Crystals of space group P4/mmm that contain oxygen: effective electron mass and minimum direct gap

Calculated values of the effective electron mass and minimum direct gap for 9 crystals of space group P4/mmm that contain oxygen are collected in the table. The calculations used mBJ in VASP 6.6.1. Before these calculations, the structures had been relaxed with another method, PBEsol. The mean atomic mass is not a result of the calculations. It follows directly from the formula.

```
crystal     mean atomic mass (u)  electron mass (mₑ)  minimum direct gap (eV)
KSn2BiO6                   58.15                0.40                     3.90
SrCaSn2O6                  46.11                0.27                     3.88
KHf2BiO6                   70.11                0.61                     3.86
KZr2BiO6                   52.65                0.61                     3.83
HfSn2Pb3O9                 78.77                0.42                     3.83
HfSnPb2O6                  80.76                0.35                     3.68
BaSn2PbO6                  67.79                0.30                     3.61
ZrSnPb2O6                  72.03                0.33                     3.51
KTi2BiO6                   43.98                0.92                     3.17
```

Of all the crystals listed, KSn2BiO6 has the largest minimum direct gap (3.90 eV) and KTi2BiO6 the smallest (3.17 eV). In this table, no clear link between the effective electron mass and the minimum direct gap can be seen. For KTi2BiO6 3.17 eV, KZr2BiO6 3.83 eV, KHf2BiO6 3.86 eV, where a single element moves down its group, the minimum direct gap rises every time. Not all of these crystals are necessarily possible to make, and some exist only on paper. Calculations like these cannot settle that question.